**Crystals of two elements: maximum zone-centre phonon frequency without LO shift, minimum optical phonon frequency and mean nearest-neighbour distance**

We calculated the maximum zone-centre phonon frequency without LO shift, minimum optical phonon frequency and mean nearest-neighbour distance of 12 crystals of two elements with r2SCAN, using VASP. The table collects the results.

```
crystal     structure  max. phonon at Γ, no LO shift (cm⁻¹)  min. optical phonon at Γ (cm⁻¹)  mean nearest-neighbour distance (Å)
TiS           WC type                                   377                              324                                 2.48
Co2Rh       CdI2 type                                   266                              104                                 2.51
TaAl           P4/mmm                                   311                              226                                 2.82
Ag3Sn          I4/mmm                                   139                               81                                 2.98
ZrTa2     cubic Laves                                   216                              -41                                 2.94
Ni3Pt      Cu3Au type                                   260                              155                                 2.56
YPd3       Cu3Au type                                   185                              122                                 2.90
ZrIr3      Cu3Au type                                   206                              138                                 2.80
OsS2             Pa-3                                   460                              141                                 2.28
Cu2O     antifluorite                                    85                             -312                                 2.21
CaC2           I4/mmm                                  1909                              235                                 1.69
CoB         NiAs type                                   759                              278                                 1.96
```

The maximum zone-centre phonon frequency without LO shift ranges from 85 cm⁻¹ for Cu2O up to 1909 cm⁻¹ for CaC2. Crystals with a higher minimum optical phonon frequency mostly have a higher maximum zone-centre phonon frequency without LO shift too. TiS and CaC2 go against this. TiS has the higher minimum optical phonon frequency, 324 cm⁻¹ to 235 cm⁻¹, while its maximum zone-centre phonon frequency without LO shift of 377 cm⁻¹ is lower than the 1909 cm⁻¹ of CaC2. If a phonon frequency in the table is below zero, it is imaginary, and the structure is not stable in this form. That is the convention used throughout.